## Poisson's ratio and bulk modulus in a set of crystals of space group P-42m

For 8 crystals of space group P-42m, the Poisson's ratio and bulk modulus were obtained from r2SCAN calculations carried out with the unnamed plane-wave code, and the results are collected in the following table. The mean atomic mass is obtained from the formula, not from the computational results.

```
crystal	Poisson's ratio	bulk modulus (GPa)	mean atomic mass (u)
Ga4SbAs2P	0.23	69	72.68
ZnAl2Te4	0.25	39	89.96
Al4SbAs2P	0.26	73	51.31
FeCu3Se2S2	0.28	39	58.57
Al2CdTe4	0.28	34	96.68
Al2HgTe4	0.28	34	109.28
ScAlGa2N4	0.31	183	33.43
ScAlIn2N4	0.32	157	44.70
```

The 3 crystals that contain tellurium have a mean bulk modulus of 36 GPa, compared with 104 GPa for the others. A higher mean atomic mass is usually accompanied by a lower bulk modulus in this table. Not every crystal fits. Ga4SbAs2P has a higher mean atomic mass than FeCu3Se2S2 (72.68 u against 58.57 u), but a higher bulk modulus (69 GPa against 39 GPa).